Calculated outward shift of the neighbours and maximum shift of a host atom for point defects in crystals that contain lithium

Calculations with SevenNet-l3i5 in SevenNet give the outward shift of the neighbours and maximum shift of a host atom of the 12 point defects in crystals that contain lithium shown in the table.

```
crystal,crystal structure,defect,mean outward shift of neighbours (Å),max. shift of a host atom (Å)
Li,bcc,"Li vacancy, cell of 53 atoms",-0.26,0.257
Na2Li2TeSe,R3m,"Na vacancy (next to 6 Li, 3 Se and 1 Te), cell of 23 atoms",-0.19,0.475
LiRuN,P6_3mc,"N vacancy, +1.6% biaxial strain in the (0001) plane, cell of 23 atoms",-0.15,0.188
Li3PS4,I-42m,"P-on-S antisite, cell of 32 atoms",-0.04,0.089
LiTaO3,R3c,"Ta-on-Li antisite, cell of 40 atoms",-0.03,0.158
Li4CoCuO4,P2/m,"Cu-on-Co antisite, cell of 40 atoms",-0.03,0.030
Li2CuS2,P-4m2,"Li vacancy (site 1 of 2), −1.5% biaxial strain in the (001) plane, cell of 29 atoms",0.02,0.065
LiInO,P4/mmm,"In-on-Li antisite, cell of 24 atoms",0.02,0.055
LiNbO3,R3c,"Li vacancy, cell of 39 atoms",0.11,0.141
LiGe2N3,Cmc2_1,"Ge vacancy, cell of 35 atoms",0.13,0.198
Li2MgMn3O8,R-3m,"Mn vacancy, cell of 27 atoms",0.21,0.285
LiGaSeS,P3m1,"S vacancy, cell of 35 atoms",0.32,0.397
```

The largest maximum shift of a host atom in the table belongs to the Na vacancy in Na2Li2TeSe, with 0.475 Å. The smallest belongs to the Cu-on-Co antisite in Li4CoCuO4, with 0.030 Å. Plotting the outward shift of the neighbours against the maximum shift of a host atom for these entries gives no recognizable trend.